Calculated elastic constant C11, formation energy and maximum zone-centre phonon frequency without LO shift of crystals of space group I4/mmm

Calculations with MACE-MPA-0 in MACE were made for 15 crystals of space group I4/mmm, and the elastic constant C11, formation energy and maximum zone-centre phonon frequency without LO shift obtained from them are listed below.

| crystal | C11 (GPa) | formation energy (eV/atom) | max. phonon at Γ, no LO shift (cm⁻¹) |
|---|---|---|---|
| Zr3Hf2O10 | 355 | −3.53 | 690.1 |
| Sr4TaNbAl2O12 | 311 | −3.11 | 937.9 |
| Ti2NbN3 | 456 | −1.51 | 540.7 |
| ZrTa2N3 | 508 | −1.22 | 535.0 |
| Ti3Ru2 | 371 | −0.63 | 306.3 |
| Hf2WC3 | 611 | −0.63 | 677.9 |
| Na5Sr2As3 | 45 | −0.60 | 183.6 |
| Zr2WC3 | 572 | −0.54 | 646.5 |
| Y2Ga5In | 114 | −0.51 | 197.9 |
| Ti2RuMo2 | 410 | −0.41 | 281.8 |
| CuPd3 | 176 | −0.06 | 201.4 |
| SrMnIn2 | 70 | −0.01 | 155.3 |
| Mn5Fe3 | 304 | 0.01 | 154.9 |
| Co3Pd2 | 303 | 0.05 | 218.6 |
| Ta3Cu4 | 221 | 0.06 | 202.2 |

Crystals with a higher formation energy tended to have a lower maximum zone-centre phonon frequency without LO shift. One exception was Co3Pd2: its formation energy was higher than that of Na5Sr2As3 (0.05 eV/atom against −0.60 eV/atom), yet its maximum zone-centre phonon frequency without LO shift, 218.6 cm⁻¹, was higher than the 183.6 cm⁻¹ of Na5Sr2As3.